This entry collects mean nearest-neighbour distance and density for 17 crystals of space group Amm2 that contain phosphorus. The values come from PET-MAD-S 1.6 calculations carried out in UPET. Unlike the other columns, the mean atomic mass is fixed by the formula and was not calculated.

```
crystal      mean nearest-neighbour distance (Å)  density (g/cm³)  mean atomic mass (u)
Ga4SbAs2P                                   2.44              5.1                 72.68
Mg5ZnBiAsP2                                 2.50              3.7                 53.28
ZrPN3                                       1.74              3.7                 32.84
Ag5PS4I2                                    2.39              5.5                 79.36
HfPN3                                       1.73              5.9                 50.30
La2Be3As2P2                                 2.34              4.1                 57.41
AlGa3P4                                     2.36              3.7                 45.01
Ga3InAsP3                                   2.41              4.6                 61.48
ZnCu5BiAsP2                                 2.41              7.5                 72.90
ZnCd5BiAsP2                                 2.51              6.3                 97.33
TiPN3                                       1.70              3.1                 24.17
Al3GaSbAs2P                                 2.45              4.0                 56.66
In3TlAs3P                                   2.62              5.9                100.57
CoNi2Cu3P3                                  2.26              7.4                 51.10
MgRu6As2P2                                  2.42              8.9                 76.59
Li5PS4Cl2                                   2.22              2.0                 22.07
Al4SbAsP2                                   2.44              3.3                 45.82
```

MgRu6As2P2 has the highest density in the table, at 8.9 g/cm³, while Li5PS4Cl2 has the lowest, at 2.0 g/cm³. The mean atomic mass and the density tend to go up and down together across the table. Compare CoNi2Cu3P3 and Ga4SbAs2P: the density is higher for CoNi2Cu3P3 (7.4 g/cm³ as opposed to 5.1 g/cm³), yet the mean atomic mass of CoNi2Cu3P3 is lower, at 51.10 u against 72.68 u. Although the atoms of Ga4SbAs2P are heavier, it is the less dense of the two, because they take up more room: 23.642 Å³ per atom against 11.467 Å³ for CoNi2Cu3P3. Density is mean atomic mass divided by volume per atom, so the larger volume more than offsets the extra mass. Averaged over the 3 crystals that contain aluminium, the density is 3.7 g/cm³, compared with 5.3 g/cm³ for the others. For TiPN3 3.1 g/cm³, ZrPN3 3.7 g/cm³, HfPN3 5.9 g/cm³, which differ only in one element taken from successive rows of the same group, the density rises each time.